**Crystals of two elements: computed elastic constant C11, elastic constant C44, elastic constant C12 and density**

For 7 crystals of two elements we compute the elastic constant C11, elastic constant C44, elastic constant C12 and density with r2SCAN in VASP. The table gives the values.

```
crystal,structure,C11 (GPa),C44 (GPa),C12 (GPa),density (g/cm³)
HfSe,WC type,208.5,131,87.8,11.115
V2Ga,I4/mmm,255.7,117,158.6,6.922
MnPt,CsCl type,79.4,103,229.2,13.762
Al2Au,antifluorite,161.8,58,97.9,7.697
HgTe,zinc blende,50.4,20,34.8,7.662
K2S,antifluorite,35.0,9,12.7,1.801
InGe,zinc blende,43.8,1,47.6,5.371
```

The density spans from 1.801 g/cm³ for K2S to 13.762 g/cm³ for MnPt. The density and the elastic constant C44 tend to move together: where the density is higher, the elastic constant C44 is usually higher too. Al2Au departs from this tendency. Its density is higher than that of V2Ga (7.697 g/cm³ against 6.922 g/cm³), but its elastic constant C44 is lower (58 GPa against 117 GPa).